The table holds calculated densities of states near the Fermi level. It covers 8 crystals that contain lithium. The calculations used LDA (VWN) in FLEUR. The atomic positions and cells were relaxed with PBE before this step. Unlike the other columns, the mean atomic mass follows from the formula.

\begin{tabular}{lrrr}
\hline
crystal & structure & DOS within 0.2 eV of the Fermi level (states/eV per atom) & mean atomic mass (u) \\
\hline
CaLiY6 & P-6m2 & 2.05 & 73 \\
LiY6In & P-6m2 & 1.50 & 82 \\
Li4In2SnPb & R-3m & 0.35 & 73 \\
LiCu & R-3m & 0.34 & 35 \\
Li4Tl2TeC & R-3m & 0.33 & 72 \\
Li5Sn2 & R-3m & 0.18 & 39 \\
Li3AuCl4 & I4/mmm & 0.09 & 45 \\
Li2AgP & P6\_3/mmc & 0.07 & 38 \\
\hline
\end{tabular}

The highest density of states near the Fermi level belongs to CaLiY6, at 2.05 states/eV per atom. The lowest density of states near the Fermi level belongs to Li2AgP, at 0.07 states/eV per atom. In most cases a higher mean atomic mass goes with a higher density of states near the Fermi level. This is a tendency, not a law. Compare Li3AuCl4 and LiCu. The mean atomic mass of Li3AuCl4 is higher: 45 u against 35 u. But its density of states near the Fermi level is lower: 0.09 states/eV per atom against 0.34 states/eV per atom. Same mean atomic mass, nearly: 73 u for CaLiY6, 72 u for Li4Tl2TeC. The density of states near the Fermi level, however, is 2.05 states/eV per atom and 0.33 states/eV per atom.